For 11 crystals that contain aluminium, the minimum direct gaps were calculated with PW91 using VASP 6.6.1, and the results are collected in the table below. The calculations were performed on crystal structures that had first been relaxed with PBE. Unlike the other columns, the mean atomic mass is not calculated but is determined by the formula alone.

```
crystal,structure,minimum direct gap (eV),mean atomic mass (u)
AlBN2,P3m1,4.9,16.45
LiAlO2,R-3m,6.3,16.48
Sc4AlN5,R-3m,1.3,27.68
YAlO3,Imma,4.4,32.78
YAlO3,R-3c,5.1,32.78
Al2GaInN4,P-4m2,1.6,36.82
LuYAl2O6,P4/mmm,3.2,41.38
AlInP2,R3m,1.2,50.94
Al3SbAs2,Imm2,1.2,58.76
GaAlAs2,Pmn2_1,0.9,61.64
Al2GaInSb4,P-4m2,0.3,90.69
```

The largest minimum direct gap in the table belongs to LiAlO2, at 6.3 eV, while the smallest is that of Al2GaInSb4, at 0.3 eV. A tendency can be observed for the mean atomic mass to be lower in crystals whose minimum direct gap is larger, though not without exceptions. Compared with Sc4AlN5, LuYAl2O6 has the larger minimum direct gap (3.2 eV against 1.3 eV) and nevertheless the higher mean atomic mass (41.38 u against 27.68 u), contrary to the tendency.